For 7 point defects in crystals that contain oxygen, substitution energy and density of states near the Fermi level were calculated with PBEsol, using VASP 6.6.1.

| crystal | crystal structure | defect | substitution energy (eV) | DOS within 0.4 eV of the Fermi level (states/eV per atom) |
|---|---|---|---|---|
| Zr4O | R-3 | C-doped, cell of 30 atoms | 4.15 | 0.723 |
| BaTi2As2O | P4/mmm | Hf-doped, cell of 24 atoms | -0.04 | 0.585 |
| IrO2 | rutile | Hf-doped, cell of 24 atoms | -7.24 | 0.445 |
| KNb4O5F | P4/mmm | C-doped, cell of 33 atoms | 5.56 | 0.329 |
| BaSrNb2O6 | Fm-3m | N-doped, cell of 30 atoms | 2.47 | 0.222 |
| Sr2TiNbO6 | I4/m | Na-doped, cell of 30 atoms | 1.87 | 0.176 |
| Ca2CuBr2O2 | – | S-doped, sheet, cell of 28 atoms | 1.86 | 0.174 |

No clear trend links the density of states near the Fermi level to the substitution energy in these crystals. The defects are neutral. Their energies refer to atoms exchanged with the pure elements.